### Calculated values for films that contain germanium: electron affinity and minimum direct gap

Collected below are the electron affinity and minimum direct gap of 16 films that contain germanium, obtained from HSEsol calculations carried out with VASP 6.6.1. Before these calculations, all structures were relaxed with PBE.

| crystal | crystal structure | film | electron affinity (eV) | minimum direct gap (eV) |
|---|---|---|---|---|
| Ge4H(0001) | – | 13 Å, H-capped, H at the surface | 4.1 | 0.55 |
| GeSnSb2Te5(010) | Cm | 6.2 Å | 3.9 | 0.95 |
| GeTe(11-20) | R3m | 6.3 Å | 4.4 | 1.05 |
| Ge6As2N4O3(110) | – | 9 Å, As at the surface | 5.0 | 1.15 |
| Ge6P2N4O3(110) | – | 9 Å, P at the surface | 4.9 | 1.23 |
| SiGe(001) | Pnma | 10.3 Å, H-capped | 3.6 | 1.27 |
| Si2Ge3Sn(100) | I-4m2 | 6.1 Å, H-capped | 3.3 | 1.67 |
| Ge2SnTeSe2(11-20) | P3m1 | 4.1 Å | 3.9 | 1.69 |
| Si5Ge(11-20) | P3m1 | 7.8 Å, H-capped | 3.3 | 1.80 |
| SiGeSn(010) | Cm | 6.3 Å, H-capped | 3.1 | 2.14 |
| GeSe2(110) | I-42d | 12.9 Å | 4.5 | 2.34 |
| Si2Ge(11-20) | P3m1 | 3.9 Å, H-capped | 2.7 | 2.82 |
| MgGeO3(001) | C2/c | 10.3 Å | 4.2 | 3.77 |
| SiGeO4(010) | Cmmm | 6.2 Å | 5.4 | 3.97 |
| ZrGeO4(100) | I-4m2 | 3.9 Å | 4.2 | 4.85 |
| GeO2(0001) | P3_121 | 9.6 Å | 4.6 | 5.11 |

Across these crystals, electron affinity and minimum direct gap appear to vary independently of one another. Within this set, SiGeO4(010) shows the largest electron affinity and Si2Ge(11-20) the smallest.